For 8 point defects in crystals that contain iron, I ran r2SCAN calculations in the unnamed plane-wave code and collected the gap between filled and empty levels, distance to the site's neighbours and change in volume per atom in the table below.

<table>
<tr><th>crystal</th><th>crystal structure</th><th>defect</th><th>gap between filled and empty levels (eV)</th><th>mean distance to neighbours (Å)</th><th>change in volume (%)</th></tr>
<tr><td>La3FeO6</td><td>R3</td><td>16.7% N</td><td>1.516</td><td>1.7785</td><td>-0.4</td></tr>
<tr><td>CrFeO3</td><td>R-3</td><td>Co-doped, cell of 40 atoms</td><td>0.000</td><td>1.9571</td><td>-0.4</td></tr>
<tr><td>CsFeS2</td><td>Immm</td><td>P-doped, cell of 32 atoms</td><td>0.090</td><td>2.1757</td><td>-0.1</td></tr>
<tr><td>CaFe2Si4O12</td><td>C2</td><td>F-doped, cell of 38 atoms</td><td>0.000</td><td>1.6339</td><td>1.1</td></tr>
<tr><td>FePS</td><td>P2_1/c</td><td>Ru-doped, cell of 36 atoms</td><td>0.643</td><td>2.3132</td><td>1.4</td></tr>
<tr><td>TiFe4Si3</td><td>P4/mmm</td><td>Sn-doped, cell of 32 atoms</td><td>0.152</td><td>2.4702</td><td>2.8</td></tr>
<tr><td>FeNiSb</td><td>R3m</td><td>Au-doped, cell of 24 atoms</td><td>0.000</td><td>2.6881</td><td>3.2</td></tr>
<tr><td>LiLa2FeO6</td><td>R-3</td><td>S-doped, cell of 40 atoms</td><td>0.962</td><td>2.1884</td><td>4.0</td></tr>
</table>

There is a tendency for the change in volume per atom to be larger where the distance to the site's neighbours is larger. Co-doped CrFeO3 and F-doped CaFe2Si4O12 go against this: the distance to the site's neighbours of Co-doped CrFeO3 is larger (1.9571 Å against 1.6339 Å), yet its change in volume per atom is smaller (-0.4 % against 1.1 %). The same happens with Sn-doped TiFe4Si3 and S-doped LiLa2FeO6. Although Sn-doped TiFe4Si3 has the larger distance to the site's neighbours, 2.4702 Å against 2.1884 Å, its change in volume per atom of 2.8 % is smaller than that of S-doped LiLa2FeO6, which is 4.0 %. For the 4 crystals that contain oxygen, the mean distance to the site's neighbours comes to 1.8895 Å, compared with 2.4118 Å for all other entries.